**Films that contain bismuth compared by band gap, ionisation energy and electron affinity**

Each row is one of 7 films that contain bismuth, with its calculated band gap, ionisation energy and electron affinity. The method was PBE+D4, and the program was VASP. All crystal structures had been relaxed with PBEsol before these calculations.

| crystal | crystal structure | film | band gap (eV) | ionisation energy (eV) | electron affinity (eV) |
|---|---|---|---|---|---|
| Bi2O3(010) | P2_1/c | 16.2 Å | 2.10 | 5.0 | 2.90 |
| AlBBiAs(11-20) | R3m | 7.9 Å | 0.45 | 4.6 | 4.17 |
| BiSeCl(001) | Pnma | 11.2 Å | 1.71 | 5.9 | 4.21 |
| K2ZnCdBi2(11-20) | P-6m2 | 9.6 Å | 0.63 | 3.8 | 3.18 |
| Bi2TeO2(101) | I4/mmm | 7.6 Å | 0.98 | 4.1 | 3.10 |
| Bi2SeO2(101) | I4/mmm | 11.1 Å | 1.37 | 4.5 | 3.17 |
| BiSb3Te5Se(010) | Cm | 4.3 Å | 1.25 | 4.8 | 3.53 |

At the top for ionisation energy stands BiSeCl(001), with 5.9 eV. At the bottom stands K2ZnCdBi2(11-20), with 3.8 eV. Crystals with a higher ionisation energy tend to have a larger band gap. One exception is AlBBiAs(11-20). Its ionisation energy is higher than that of Bi2TeO2(101), 4.6 eV against 4.1 eV. Yet its band gap is smaller, 0.45 eV against 0.98 eV. Averaged over the 3 crystals that contain selenium, the ionisation energy is 5.1 eV. Over all other crystals it is 4.4 eV.